Computed effective hole mass and effective electron mass of sheets that contain selenium

The table lists the effective hole mass and effective electron mass of 6 sheets that contain selenium, all calculated with LDA in FLEUR MaX-R8.1. Structural relaxation preceded these calculations and was done with PBE+D3(BJ).

| crystal | form | hole mass (mₑ) | electron mass (mₑ) |
|---|---|---|---|
| HfSe2 | single layer | 0.16 | 0.296 |
| GaInTeSe | single layer | 0.19 | 0.138 |
| HfSeS | single layer | 0.19 | 0.344 |
| SnSe2 | 2 layers | 0.32 | 0.297 |
| WSe2 | single layer | 0.45 | 0.595 |
| WSeS | 2 layers | 1.27 | 0.573 |

On the whole, the effective hole mass is larger where the effective electron mass is larger. The tendency fails for HfSe2 relative to GaInTeSe: the effective electron mass is larger for HfSe2 (0.296 mₑ, as against 0.138 mₑ), whereas the effective hole mass is smaller (0.16 mₑ, as against 0.19 mₑ). The effective hole mass ranges from 0.16 mₑ for HfSe2 to 1.27 mₑ for WSeS.